The table below gives the band gap and electron affinity of 14 films that contain aluminium, calculated with LDA in GPAW 26.7.0.

| crystal | crystal structure | film | band gap (eV) | electron affinity (eV) |
|---|---|---|---|---|
| AlInO3(11-20) | R3c | 10.2 Å | 1.919 | 4.96 |
| NaAlSeS(11-20) | R3m | 9.0 Å | 1.786 | 3.21 |
| AlInSbN(11-20) | R3m | 3.8 Å | 1.599 | 3.86 |
| GaAlAs2(010) | Cm | 9.9 Å | 1.330 | 4.15 |
| Ga3AlAs4(010) | Cm | 9.9 Å | 1.252 | 4.14 |
| ScAlN2(11-20) | P-6m2 | 7.0 Å | 1.117 | 2.56 |
| AlGaInAs3(11-20) | P3m1 | 8.1 Å | 1.020 | 4.27 |
| Al4As3N(10-10) | – | 14 Å, N at the surface | 0.959 | 3.98 |
| AlGa4As5(010) | Cm | 8.0 Å | 0.931 | 4.31 |
| AlIn3As4(010) | Cm | 10.5 Å | 0.747 | 4.42 |
| Sc2AlN3(001) | Cmcm | 8.7 Å | 0.554 | 3.32 |
| AlInCu2O4(010) | C2/m | 7.5 Å | 0.342 | 4.53 |
| NaAlSi(100) | P4/nmm | 4.1 Å | 0.318 | 3.08 |
| AlGaBiAs(11-20) | R3m | 12.6 Å | 0.304 | 4.33 |

If you look for a link between electron affinity and band gap in these data, you will not find a clear one. A similar electron affinity does not mean a similar band gap. For AlGaInAs3(11-20) the values are 4.27 eV and 1.020 eV, for AlGaBiAs(11-20) they are 4.33 eV and 0.304 eV.